For this exercise, 9 crystals that contain rubidium were calculated with PBE in CP2K, and the table gives their band gaps. Before these calculations, the structures were relaxed with a different method, PBEsol. No calculation is needed for the mean atomic mass, which is determined by the formula alone. Calculated band gaps from PBE are generally smaller than measured band gaps.

| crystal | structure | band gap (eV) | mean atomic mass (u) |
|---|---|---|---|
| RbKPtI6 | F-43m | 0.274 | 120.1 |
| RbNaPtI6 | F-43m | 0.215 | 118.3 |
| RbMo3Te3 | P6_3/m | 0.000 | 108.0 |
| RbW2O6 | Fm-3m | 0.000 | 61.0 |
| Rb4GeS4 | P-43m | 2.188 | 60.3 |
| Rb2PdC2 | P-3m1 | 1.444 | 60.3 |
| RbRu4O8 | I4/m | 0.000 | 47.5 |
| Rb2NiF6 | Fm-3m | 1.871 | 38.2 |
| RbZnH3 | cubic perovskite | 0.000 | 30.8 |

If we sort the crystals by mean atomic mass, the band gap goes up and down without a clear pattern. Compare RbW2O6 with Rb2PdC2. Their mean atomic masses are almost equal, 61.0 u and 60.3 u, while their band gaps differ clearly: 0.000 eV against 1.444 eV.